Calculated effective electron mass and band gap of crystals that contain potassium

Listed below are the effective electron mass and band gap of 14 crystals that contain potassium. The numbers come from calculations with PBE as the method and CP2K as the code. Before these calculations, the crystal structures had been relaxed with PBEsol. Mean atomic masses were worked out from the formulas and do not depend on the method of calculation.

| crystal | structure | electron mass (mₑ) | mean atomic mass (u) | band gap (eV) |
|---|---|---|---|---|
| KLiNb2Se4 | P-3m1 | 0.8 | 68.5 | 0.654 |
| KNaMg2As2 | P4mm | 0.1 | 43.4 | 0.943 |
| K3Cr2CuO8 | P-3m1 | 2.3 | 29.5 | 1.102 |
| KAgH2O2 | Pm | 0.5 | 30.2 | 1.153 |
| KSn2BiO6 | Amm2 | 0.3 | 58.1 | 1.158 |
| KLaSn2O6 | P4/mmm | 0.2 | 51.1 | 1.321 |
| K2PdC2 | P-3m1 | 0.4 | 41.7 | 1.332 |
| KCrAs2O7 | C2 | 0.7 | 32.1 | 1.575 |
| K4TeO5 | P-1 | 0.5 | 36.4 | 1.823 |
| KSbO2 | C2/c | 0.7 | 48.2 | 1.866 |
| K3TaNbSbO9 | Amm2 | 0.5 | 43.8 | 2.152 |
| KLiTa2O6 | Pmm2 | 0.5 | 50.4 | 2.174 |
| KSbO3 | R-3 | 0.4 | 41.8 | 2.895 |
| KLaZr2O6 | I-42m | 2.0 | 45.6 | 3.670 |

Of all crystals in the table, K3Cr2CuO8 has the largest effective electron mass, at 2.3 mₑ, and KNaMg2As2 the smallest, at 0.1 mₑ. For this set of crystals, knowing the effective electron mass says little about the mean atomic mass.